# Table of band gaps for crystals that contain tin

We calculated the band gaps of 10 crystals that contain tin with PBE, using Elk 10.4.9. The results are listed below. All structures had been relaxed beforehand with PBEsol. Mean atomic masses need no calculation of the kind above. They are read off the chemical formula.

| crystal | band gap (eV) | mean atomic mass (u) |
|---|---|---|
| SnPb (rock salt) | 0.00 | 162.95 |
| GaAuSn (I4mm) | 0.00 | 128.47 |
| TaRu2Sn (Heusler) | 0.00 | 125.45 |
| Ge2SnTe3 (P3m1) | 0.40 | 107.80 |
| NiAg2Sn (Pm) | 0.00 | 98.29 |
| Ge2SnSe3 (P3m1) | 0.24 | 83.48 |
| SiSn (P-3m1) | 0.00 | 73.40 |
| Ge2SnS3 (P3m1) | 0.19 | 60.02 |
| Sr2SnO4 (I4/mmm) | 2.90 | 51.14 |
| Si7Sn (I-42m) | 0.44 | 39.41 |

Compared pair by pair, the crystal whose mean atomic mass is higher usually has the smaller band gap. The tendency does not hold for Ge2SnTe3 and SiSn. Although Ge2SnTe3 has a higher mean atomic mass (107.80 u against 73.40 u), its band gap of 0.40 eV is larger than the 0.00 eV of SiSn. Down the group, the band gap rises without a break: Ge2SnS3 0.19 eV, Ge2SnSe3 0.24 eV, Ge2SnTe3 0.40 eV.